**Computed volume per atom and Fermi velocity of crystals of two elements**

Calculations with MS2 in VASP supplied the volume per atom and Fermi velocity shown here for 20 crystals of two elements.

```
crystal     structure  volume per atom (Å³)  mean Fermi velocity (×10⁵ m/s)
CaLi2          I4/mmm                 27.26                            5.46
LuHf          WC type                 24.11                            2.95
ErAs        rock salt                 23.46                            0.55
ThS         rock salt                 22.84                            6.43
PtBi        NiAs type                 22.47                            8.89
YZn         CsCl type                 22.28                            3.30
Cd2Pt    antifluorite                 21.30                           10.51
ThC         rock salt                 18.74                            4.33
Ga2Pt    antifluorite                 17.11                           10.86
WAs            I4_1md                 15.86                            4.20
AgF         rock salt                 14.81                            2.08
NbCo          WC type                 14.54                            3.36
CuAg           P4/mmm                 14.03                           10.06
AlTc2          I4/mmm                 13.76                            4.17
Ni3Pt      Cu3Au type                 11.67                            2.72
MnNi3      Cu3Au type                 10.92                            4.55
Ni3Ge      Cu3Au type                 10.86                            1.76
MoN           WC type                 10.06                            6.44
TaB2           P6/mmm                  9.05                            9.06
CrN           WC type                  7.91                            3.37
```

No clear relation between volume per atom and Fermi velocity appears in this table. The 3 crystals that contain nickel have a mean volume per atom of 11.15 Å³, the others one of 17.62 Å³. Values of volume per atom range from 7.91 Å³ for CrN up to 27.26 Å³ for CaLi2. PtBi and YZn have nearly the same volume per atom (22.47 Å³ and 22.28 Å³) but clearly different Fermi velocity: 8.89 ×10⁵ m/s against 3.30 ×10⁵ m/s.